The table lists electron–phonon coupling constant, basal-plane phonon-limited resistivity at 300 K, density of states near the Fermi level and electron mean free path at 300 K for 11 crystals of space group I4/mmm that contain nitrogen, calculated with r2SCAN in the unnamed plane-wave code.

\begin{tabular}{lrrrr}
\hline
crystal & electron–phonon coupling λ & basal-plane phonon-limited resistivity at 300 K (μΩ cm) & DOS within 0.2 eV of the Fermi level (states/eV per atom) & electron mean free path at 300 K (nm) \\
\hline
Hf3C2N & 0.389 & 13 & 0.18 & 12 \\
Zr3C2N & 0.422 & 16 & 0.21 & 10 \\
Ti3C2N & 0.406 & 15 & 0.25 & 9 \\
Hf4CN3 & 0.544 & 11 & 0.25 & 8 \\
Zr4CN3 & 0.593 & 13 & 0.28 & 7 \\
Ti4CN3 & 0.459 & 12 & 0.32 & 6 \\
ZrHf3N4 & 0.918 & 16 & 0.30 & 4 \\
Hf4CN2 & 0.759 & 40 & 0.44 & 3 \\
Zr4CN2 & 0.709 & 44 & 0.49 & 3 \\
ZrTi3N4 & 0.905 & 23 & 0.42 & 3 \\
Ti4CN2 & 0.663 & 38 & 0.59 & 3 \\
\hline
\end{tabular}

The density of states near the Fermi level ranges from 0.18 states/eV per atom for Hf3C2N to 0.59 states/eV per atom for Ti4CN2. The data show a tendency for electron mean free path at 300 K to decrease as density of states near the Fermi level increases: entries with a higher density of states near the Fermi level mostly have a shorter electron mean free path at 300 K. Ti4CN3 and ZrHf3N4 do not follow this tendency. Ti4CN3 has the higher density of states near the Fermi level (0.32 states/eV per atom against 0.30 states/eV per atom), but its electron mean free path at 300 K is longer (6 nm against 4 nm). Going down the group in Ti3C2N 0.25 states/eV per atom, Zr3C2N 0.21 states/eV per atom, Hf3C2N 0.18 states/eV per atom, the density of states near the Fermi level becomes smaller each time.